The volumes per atom of crystals that contain tungsten

For this exercise, the volumes per atom of 11 crystals that contain tungsten were calculated with mBEEF, using VASP 6.6.1, and collected in the table below. The column for mean atomic mass did not come from the calculations. It was worked out from the formula.

```
crystal	structure	volume per atom (Å³)	mean atomic mass (u)
Ti3WC4	I4/mmm	9.99	46.9
Al5W	P6_322	14.93	53.1
Nb4WC2N3	P-6m2	10.71	62.2
HfWO4	P-42_1m	11.75	71.1
Cu7W	Fm-3m	12.11	78.6
WSi2	I4/mmm	13.15	80.0
W3P2N	P-62c	12.90	104.6
Al2W3Mo3	R32	14.89	111.7
NbWMo2	P4/mmm	15.83	117.2
TiW3	Fm-3m	15.34	149.8
Ta3W2	I4/mmm	16.41	182.1
```

When the crystals were compared by volume per atom and by mean atomic mass, a larger volume per atom was mostly matched by a higher mean atomic mass. One exception was Al5W. Its volume per atom of 14.93 Å³ was larger than the 12.11 Å³ of Cu7W, but its mean atomic mass of 53.1 u was lower than the 78.6 u of Cu7W. Of all entries, Ta3W2 had the largest volume per atom (16.41 Å³) and Ti3WC4 the smallest volume per atom (9.99 Å³).